This table contains calculated density of states near the Fermi level and defect formation energy for 14 point defects in crystals that contain zirconium. Method: PBE. Code: Quantum ESPRESSO.

```
crystal   crystal structure                                                                  defect  DOS within 0.4 eV of the Fermi level (states/eV per atom)  defect formation energy (eV)
ZrHf3N4               Pm-3m                                     Zr-on-Hf antisite, cell of 32 atoms                                                      0.306                          −0.2
Zr4CoAu                I422                                     Zr-on-Co antisite, cell of 24 atoms                                                      1.302                           1.4
ZrAs              rock salt                                        O interstitial, cell of 33 atoms                                                      0.543                          −1.8
Zr4CN3                 R-3m                                       N-on-C antisite, cell of 32 atoms                                                      0.290                          −1.6
Zr10Al6O              P-31m                                       Al interstitial, cell of 35 atoms                                                      0.829                           1.3
ZrHf2C2N               P3m1  Zr vacancy, +2.4% biaxial strain in the (0001) plane, cell of 23 atoms                                                      0.240                           6.5
ZrNbN2                P-6m2                                     Zr-on-Nb antisite, cell of 36 atoms                                                      0.382                          −1.1
ZrNi2           cubic Laves                                            Zr vacancy, cell of 23 atoms                                                      0.920                          −0.7
ZrRu              CsCl type                                     Zr-on-Ru antisite, cell of 32 atoms                                                      0.512                           1.1
Zr2HfN3               P-3m1                                            Hf vacancy, cell of 35 atoms                                                      0.281                           2.7
ZrTa2C3               P-3m1                     C vacancy (next to 3 Ta and 3 Zr), cell of 23 atoms                                                      0.315                           1.1
ZrHf2CN2               Imm2                                       N-on-C antisite, cell of 30 atoms                                                      0.264                          −1.3
Zr                      hcp                                       Zr interstitial, cell of 37 atoms                                                      1.121                           3.3
Zr4H7O                P-43m                                       Zr interstitial, cell of 25 atoms                                                      0.248                           6.4
```

Sorting by defect formation energy does not bring the values of density of states near the Fermi level into any recognizable order. The Zr vacancy in ZrHf2C2N has the highest defect formation energy in the table, 6.5 eV. The lowest is that of the O interstitial in ZrAs, −1.8 eV. All defects are taken as neutral, and their energies are for atoms exchanged with the pure elements.